For 8 crystals of space group P2_1/m that contain sulfur we computed the band gaps at the LDA level in PySCF 2.15.1. The results are given in the following table. All calculations start from structures relaxed with PBE+D3(BJ). The mean atomic mass needs no calculation of this kind, since the formula fixes it.

| crystal | mean atomic mass (u) | band gap (eV) |
|---|---|---|
| W2SeS3 | 90.5 | 0.8 |
| ReMoSe2S2 | 84.0 | 0.0 |
| Mo2TeS3 | 69.3 | 0.3 |
| GeSnSe2S2 | 68.9 | 0.3 |
| Sn2SeS3 | 68.8 | 0.7 |
| HfS3 | 68.7 | 0.9 |
| Mo2SeS3 | 61.2 | 0.7 |
| SiGeSe2S2 | 53.8 | 0.0 |

The band gap does not follow the mean atomic mass in any obvious way here. With mean atomic masses of 69.3 u and 68.8 u, Mo2TeS3 and Sn2SeS3 are almost level, but the band gap separates them clearly: 0.3 eV against 0.7 eV.